## Crystals of three elements: net spin moment per atom and degree of spin polarisation near the Fermi level

Listed below are 7 crystals of three elements together with their net spin moment per atom and degree of spin polarisation near the Fermi level. All values were obtained from rSCAN calculations performed in VASP 6.6.1. Structural relaxation was carried out separately, with rev-vdW-DF2, before the properties were computed.

| crystal | structure | net moment per atom (μB) | degree of spin polarisation (%) |
|---|---|---|---|
| ReWSe4 | P-6m2 | 0.17 | 88 |
| Re2Te3Se | P3m1 | 0.30 | 65 |
| ReMoS4 | P-6m2 | 0.16 | 78 |
| ReSnSe4 | P2/m | 0.23 | 18 |
| ReMoSe4 | P-6m2 | 0.17 | 81 |
| MoSn2S6 | C2/m | 0.18 | 45 |
| ReWS4 | P-6m2 | 0.16 | 83 |

The degree of spin polarisation near the Fermi level ranges from 18 % for ReSnSe4 to 88 % for ReWSe4. Crystals with a higher degree of spin polarisation near the Fermi level tend to have a smaller net spin moment per atom, although the relation is not strict. The tendency does not hold for ReWSe4 and ReMoS4. Although the degree of spin polarisation near the Fermi level of ReWSe4 is higher (88 % compared with 78 %), its net spin moment per atom, 0.17 μB, is larger than that of ReMoS4, 0.16 μB.